# Table of formation energy and volume per atom for crystals of space group P6_3/mmc

Calculations with rVV10 in Quantum ESPRESSO give the formation energy and volume per atom listed below for 9 crystals of space group P6_3/mmc. The column of mean atomic mass requires no calculation, as it is determined by the formula.

| crystal | mean atomic mass (u) | formation energy (eV/atom) | volume per atom (Å³) |
|---|---|---|---|
| WSe2 | 113.93 | -0.456 | 21.250 |
| B3PN2 | 15.24 | -0.112 | 11.632 |
| B3AsN2 | 22.56 | 0.454 | 12.563 |
| BP | 20.89 | -0.074 | 16.550 |
| BAs | 42.87 | 0.396 | 18.977 |
| TaS2 | 81.69 | -1.162 | 19.739 |
| SiSe2 | 62.01 | 0.108 | 21.466 |
| Nb2GaC | 66.89 | -0.520 | 14.812 |
| BN | 12.41 | -1.334 | 9.144 |

Crystals with a larger volume per atom tend to have a higher mean atomic mass as well. An exception is found in BAs and Nb2GaC: although the volume per atom of BAs is larger (18.977 Å³ against 14.812 Å³), its mean atomic mass is lower than that of Nb2GaC (42.87 u against 66.89 u). Although the volume per atom of WSe2 (21.250 Å³) is close to that of SiSe2 (21.466 Å³), their mean atomic mass differs clearly: 113.93 u against 62.01 u. The largest volume per atom in the table belongs to SiSe2, at 21.466 Å³, and the smallest to BN, at 9.144 Å³. For the 3 crystals that contain nitrogen, the volume per atom averages 11.113 Å³. The other crystals average 18.799 Å³.